### Lattice parameter a and density computed for crystals with the fluorite structure

The lattice parameter a and density given here for 14 crystals with the fluorite structure are results of PBE calculations carried out with VASP 6.6.1.

| crystal | a (Å) | density (g/cm³) |
|---|---|---|
| AlAu2 | 6.107 | 12.3 |
| CaF2 | 5.514 | 3.1 |
| KBe2 | 7.272 | 1.0 |
| MnAg2 | 6.247 | 7.4 |
| CsNb2 | 6.561 | 7.5 |
| AuOs2 | 5.998 | 17.8 |
| SbC2 | 5.457 | 6.0 |
| FeCo2 | 5.411 | 7.3 |
| MgB2 | 5.292 | 2.1 |
| AgPd2 | 6.150 | 9.2 |
| GeCl2 | 6.614 | 3.3 |
| TeS2 | 6.549 | 4.5 |
| SrCl2 | 7.049 | 3.0 |
| MoSb2 | 6.598 | 7.9 |

The lattice parameter a and the density do not appear to be related in any clear way here. A lattice parameter a of 7.272 Å is calculated for KBe2, the largest value in the table. The smallest, 5.292 Å, belongs to MgB2.